### Crystals that contain cadmium: transverse speed of sound, Young's modulus and formation energy

The transverse speed of sound, Young's modulus and formation energy shown here for 16 crystals that contain cadmium are calculated values. VASP was used, with PBEsol as the method.

\begin{tabular}{lrrrr}
\hline
crystal & structure & transverse speed of sound (km/s) & Young's modulus (GPa) & formation energy (eV/atom) \\
\hline
CdAl2O4 & Imma & 4.026 & 218.33 & -2.354 \\
CdGeP2 & I-42d & 2.826 & 94.95 & -0.091 \\
GaInCdSiAs4 & I-4 & 2.502 & 84.75 & -0.171 \\
CdFe2O4 & I4\_1/amd & 2.486 & 101.36 & -1.175 \\
Mg2ZnCdSe4 & R-3m & 2.421 & 84.19 & -0.825 \\
Cd2SiGeAs4 & I-4 & 2.396 & 79.00 & -0.073 \\
Ti2Cd & I4/mmm & 2.384 & 99.79 & -0.097 \\
Zn3CdSe2S2 & Cmm2 & 2.298 & 69.87 & -0.680 \\
LiCdN & half-Heusler & 2.271 & 82.89 & -0.033 \\
CdSnS2 & R-3m & 2.225 & 74.03 & -0.484 \\
ZnCdO2 & P3m1 & 1.970 & 67.99 & -1.207 \\
CdHgS2 & P4/mmm & 1.918 & 77.16 & -0.292 \\
Be2Cd4Te5Se & Pmm2 & 1.825 & 50.21 & -0.351 \\
MgZn2CdTe4 & Cm & 1.809 & 45.63 & -0.481 \\
Cd3HgSe2S2 & Pmm2 & 1.640 & 43.67 & -0.482 \\
CdPb3Te4 & R-3m & 1.538 & 50.97 & -0.342 \\
\hline
\end{tabular}

Crystals with a higher Young's modulus tend to have a higher transverse speed of sound as well. This does not hold for every pair. CdFe2O4 has a higher Young's modulus than CdGeP2 (101.36 GPa against 94.95 GPa), but a lower transverse speed of sound (2.486 km/s against 2.826 km/s). Averaged over the 3 crystals that contain tellurium, the transverse speed of sound is 1.724 km/s. For the remaining crystals, the average is 2.413 km/s.